# Crystals that contain oxygen: maximum atomic spin moment, density of states near the Fermi level and degree of spin polarisation near the Fermi level

Below you'll find the maximum atomic spin moment, density of states near the Fermi level and degree of spin polarisation near the Fermi level of 9 crystals that contain oxygen. Everything was calculated in SIESTA at the optB88-vdW level. Before any of this, the crystal structures were relaxed using r2SCAN. Just to be clear, the mean atomic mass comes from the formula, not from the calculations.

| crystal | structure | max. spin moment of an atom (μB) | DOS within 0.2 eV of the Fermi level (states/eV per atom) | mean atomic mass (u) | degree of spin polarisation (%) |
|---|---|---|---|---|---|
| BiFeO3 | R3m | 3.66 | 0.73 | 63 | 58 |
| MnBiO3 | R3m | 3.60 | 0.13 | 62 | 98 |
| TiFeO3 | R3c | 3.58 | 0.53 | 30 | 100 |
| MnPbO2 | Cmcm | 3.00 | 0.16 | 74 | 52 |
| FePbO2 | Cmcm | 2.17 | 0.82 | 74 | 74 |
| V2O3 | R-3c | 1.82 | 0.89 | 30 | 73 |
| KLaRu2O6 | Imm2 | 1.17 | 0.53 | 48 | 14 |
| NaLaRu2O6 | Imm2 | 1.09 | 0.63 | 46 | 16 |
| NiBiO3 | R3m | 0.21 | 0.39 | 63 | 20 |

There's a general trend here: the higher the degree of spin polarisation near the Fermi level, the larger the maximum atomic spin moment, more or less. TiFeO3 and BiFeO3 don't follow the trend. The degree of spin polarisation near the Fermi level of TiFeO3 is 100 %, that of BiFeO3 58 %, yet TiFeO3 has the smaller maximum atomic spin moment: 3.58 μB against 3.66 μB. Likewise, for V2O3 and MnPbO2 the degree of spin polarisation near the Fermi level is higher for V2O3 (73 % vs. 52 %), while the maximum atomic spin moment of V2O3 is smaller, 1.82 μB against 3.00 μB. If you split off the 3 crystals that contain iron, their average degree of spin polarisation near the Fermi level is 77 %, compared with 46 % for the others. The highest degree of spin polarisation near the Fermi level in the table belongs to TiFeO3, at 100 %, and the lowest to KLaRu2O6, at 14 %.